Calculations with PBE0@PBE in GPAW 26.7.0 give the electron affinity and band gap of the 12 films with (10-10) faces listed in the table below. A word on the structures: they were relaxed with PBEsol before the calculations reported here.

| crystal | crystal structure | film | electron affinity (eV) | band gap (eV) |
|---|---|---|---|---|
| BeO(10-10) | wurtzite | 9.3 Å | 0.764 | 8.0 |
| YF3(10-10) | P-3m1 | 6.8 Å | 1.012 | 10.1 |
| Ca2PbF6(10-10) | P-3m1 | 13.7 Å | 1.197 | 6.8 |
| BN(10-10) | – | 9 Å, B at the surface | 1.643 | 6.0 |
| MgS(10-10) | P6_3mc | 3.5 Å | 1.998 | 5.3 |
| AlN(10-10) | wurtzite | 5.4 Å | 2.469 | 4.5 |
| Rb2LiRhCl6(10-10) | P-3m1 | 17.9 Å | 2.658 | 4.1 |
| Zn2SeS(10-10) | P6_3mc | 13.4 Å | 3.216 | 3.4 |
| MgZnO2(10-10) | R-3m | 3.5 Å | 3.317 | 3.8 |
| GaN(10-10) | wurtzite | 11.0 Å | 3.356 | 3.5 |
| AlP(10-10) | wurtzite | 6.7 Å | 3.366 | 3.2 |
| InN(10-10) | – | 12 Å, In at the surface | 4.921 | 1.2 |

The electron affinity spans a range from 0.764 eV for BeO(10-10) up to 4.921 eV for InN(10-10). On the whole, the band gap is smaller where the electron affinity is larger. This is a tendency, not a strict law. YF3(10-10) is an exception: its electron affinity is larger than that of BeO(10-10) (1.012 eV against 0.764 eV), yet its band gap is larger, 10.1 eV against 8.0 eV.